The table lists the surface energy, ionisation energy, band gap and electron affinity of 9 films that contain arsenic, all calculated with PBE in GPAW.

```
crystal          crystal structure    film  surface energy (J/m²)  ionisation energy (eV)  band gap (eV)  electron affinity (eV)
AlIn2As2P(010)                  Cm   4.2 Å                    0.5                   5.380            1.8                   3.573
AlIn2As3(100)                I-4m2   4.3 Å                    0.4                   5.176            1.6                   3.624
Al2InAs2P(100)                Imm2   4.1 Å                    0.5                   5.540            1.9                   3.645
Al3SbAsP(010)                 Imm2   8.2 Å                    0.6                   4.951            0.7                   4.214
GaCuAsBr(11-20)                R3m   6.1 Å                    0.3                   5.288            1.0                   4.271
GaAlAs2(11-20)                 R3m  10.2 Å                    0.6                   5.138            0.8                   4.299
In2AsN(100)                 Pmn2_1   7.8 Å                    0.3                   5.118            0.7                   4.392
InAs(110)              zinc blende  15.3 Å                    0.5                   4.836            0.4                   4.444
In5As2P3(100)                 Imm2   6.4 Å                    0.6                   5.091            0.6                   4.453
```

On the whole, the band gap grows with the ionisation energy: where the ionisation energy is higher, the band gap is mostly larger too. Compare GaCuAsBr(11-20) with AlIn2As3(100): the ionisation energy of GaCuAsBr(11-20), 5.288 eV, exceeds that of AlIn2As3(100), 5.176 eV, yet the band gap of GaCuAsBr(11-20), 1.0 eV, is smaller than the 1.6 eV of AlIn2As3(100). Al2InAs2P(100) has the largest band gap in the table, 1.9 eV, and InAs(110) the smallest, 0.4 eV. The 5 crystals that contain aluminium have a mean band gap of 1.4 eV, the others one of 0.7 eV.